Crystals that contain vanadium: maximum zone-centre phonon frequency without LO shift, volume per atom, density and formation energy

Each row holds one of 9 crystals that contain vanadium, with its maximum zone-centre phonon frequency without LO shift, volume per atom, density and formation energy as calculated by MACE-MPA-0 in MACE.

```
crystal     structure  max. phonon at Γ, no LO shift (cm⁻¹)  volume per atom (Å³)  density (g/cm³)  formation energy (eV/atom)
TaNbV3Mn          R3m                                 246.2                14.765              9.0                     -0.1945
VRu         CsCl type                                 136.9                13.564              9.3                     -0.2286
VAgS3             R3c                                 328.0                18.724              4.5                     -0.3728
Ti3VSi2Ge2       Pmmm                                 347.2                14.986              5.5                     -0.3882
VPt4Mo           C2/m                                 233.5                15.085             17.0                     -0.4501
Ta2VN3             P3                                 576.4                10.728             11.7                     -0.9668
Ti2Nb2VN5         R3m                                 558.6                 9.897              6.8                     -1.3042
Ti4V4CN7         Amm2                                 596.9                 9.077              5.8                     -1.3380
Hf2Ti2VN5      I4/mmm                                 629.1                10.460              9.1                     -1.6418
```

We see no clear link between the density and the maximum zone-centre phonon frequency without LO shift across this table. For the 4 crystals that contain titanium, the density averages 6.8 g/cm³, compared with 10.3 g/cm³ for the rest. The density ranges from 4.5 g/cm³ for VAgS3 to 17.0 g/cm³ for VPt4Mo. Some of these crystals exist only on paper, and the calculations do not show whether all of them can be made.